This table collects calculated band gap and ionisation energy for 9 films with (111) faces. The calculations were carried out in Quantum ESPRESSO with PBE. Before these calculations, the structures were relaxed using a different method, PBEsol.

| crystal | crystal structure | film | band gap (eV) | ionisation energy (eV) |
|---|---|---|---|---|
| Cs2SnI6(111) | Fm-3m | 20.0 Å | 0.15 | 5.56 |
| Ge(111) | diamond | 16.4 Å, H-capped | 0.30 | 4.38 |
| Mg2Ge(111) | – | 11 Å, Mg at the surface | 0.51 | 3.30 |
| Cu2O(111) | Pn-3m | 9.8 Å | 0.58 | 4.76 |
| Si3F(111) | – | 9 Å, H-capped, F at the surface | 0.88 | 6.63 |
| Si(111) | diamond | 12.6 Å, H-capped | 0.97 | 4.79 |
| Na2Te(111) | antifluorite | 8.4 Å | 2.20 | 4.15 |
| Ca2OsH6(111) | Fm-3m | 16.5 Å | 2.63 | 3.80 |
| SrF2(111) | fluorite | 16.6 Å | 6.48 | 7.73 |

The band gap and the ionisation energy do not appear to be related in any obvious way here. Looking at the ionisation energy, the two ends of the range are SrF2(111) at 7.73 eV and Mg2Ge(111) at 3.30 eV.